For 12 crystals of four elements, the minimum direct gap and effective hole mass listed here come from calculations with rev-vdW-DF2, carried out in VASP. The structures themselves were not optimized in this step but had already been relaxed with PBE. One column stands apart: the mean atomic mass is read off the formula, not obtained from the calculations.

| crystal | mean atomic mass (u) | minimum direct gap (eV) | hole mass (mₑ) |
|---|---|---|---|
| HfTiPb2O6 (P4mm) | 74 | 2.8 | 0.56 |
| TiSnPb2O6 (P4mm) | 68 | 2.1 | 0.63 |
| MgZnPbS3 (Imm2) | 66 | 1.7 | 0.33 |
| ZrTiPb2O6 (P4mm) | 65 | 2.9 | 0.57 |
| NaLaHf2O6 (I-42m) | 61 | 4.0 | 1.23 |
| ZrAl2PbO6 (R32) | 45 | 2.9 | 1.39 |
| NaLaZr2O6 (I-42m) | 44 | 3.7 | 1.27 |
| Y2Sc3GaN6 (Cm) | 39 | 0.8 | 0.52 |
| Ca2TaAlO6 (P4/mmm) | 38 | 2.3 | 1.24 |
| BaZrAl2O6 (R32) | 38 | 3.1 | 1.11 |
| Y2Sc3AlN6 (Cm) | 35 | 0.7 | 0.52 |
| Al3B3PN5 (P3m1) | 18 | 1.1 | 0.38 |

At one end of the range stands ZrAl2PbO6, whose effective hole mass of 1.39 mₑ is the largest here. At the other end is MgZnPbS3, with 0.33 mₑ. As a rule, crystals with a larger effective hole mass here also have a larger minimum direct gap, though the pattern is not without exceptions. The comparison between ZrAl2PbO6 and NaLaHf2O6 breaks the pattern. The effective hole mass is 1.39 mₑ for ZrAl2PbO6 and 1.23 mₑ for NaLaHf2O6, but the minimum direct gap of ZrAl2PbO6, 2.9 eV, is smaller than the 4.0 eV found for NaLaHf2O6. Likewise, the effective hole mass of Ca2TaAlO6 is larger than that of ZrTiPb2O6, 1.24 mₑ against 0.57 mₑ, and still its minimum direct gap is smaller, with 2.3 eV for Ca2TaAlO6 compared with 2.9 eV for ZrTiPb2O6.